This table contains the outward shift of the neighbours and maximum shift of a host atom of 9 silicon vacancies. All values were obtained from calculations with r2SCAN+rVV10 in the unnamed code.

| crystal | crystal structure | defect | mean outward shift of neighbours (Å) | max. shift of a host atom (Å) |
|---|---|---|---|---|
| Si3Ge2 | Imm2 | Si vacancy (site 1 of 6), cell of 29 atoms | -0.2 | 0.24 |
| Si4C | C2/m | Si vacancy (site 2 of 4), cell of 29 atoms | -0.4 | 0.66 |
| InCuSiSe4 | I-4 | Si vacancy, cell of 34 atoms | -0.5 | 0.80 |
| Si3N4 | P6_3/m | Si vacancy, cell of 41 atoms | 0.1 | 0.21 |
| Si9GeSn2 | P31m | Si vacancy (next to 1 Ge, 1 Si and 2 Sn), cell of 35 atoms | -0.3 | 0.41 |
| SiGe | zinc blende | Si vacancy, cell of 53 atoms | -0.1 | 0.15 |
| Si3Ge | P3m1 | Si vacancy (next to 4 Si), cell of 71 atoms | -0.6 | 2.25 |
| Nb2Si3C5 | Imm2 | Si vacancy (site 2 of 2), cell of 29 atoms | 0.3 | 0.31 |
| SiGe2Sn | P-4m2 | Si vacancy, cell of 31 atoms | -0.3 | 0.38 |

On the whole, the maximum shift of a host atom is smaller where the outward shift of the neighbours is larger. The tendency does not hold for the Si vacancy in Nb2Si3C5 and the Si vacancy in SiGe. The outward shift of the neighbours is 0.3 Å for the Si vacancy in Nb2Si3C5 and -0.1 Å for the Si vacancy in SiGe, but the maximum shift of a host atom of the Si vacancy in Nb2Si3C5, 0.31 Å, is larger than the 0.15 Å of the Si vacancy in SiGe. Among these crystals, the outward shift of the neighbours is largest for the Si vacancy in Nb2Si3C5 (0.3 Å) and smallest for the Si vacancy in Si3Ge (-0.6 Å).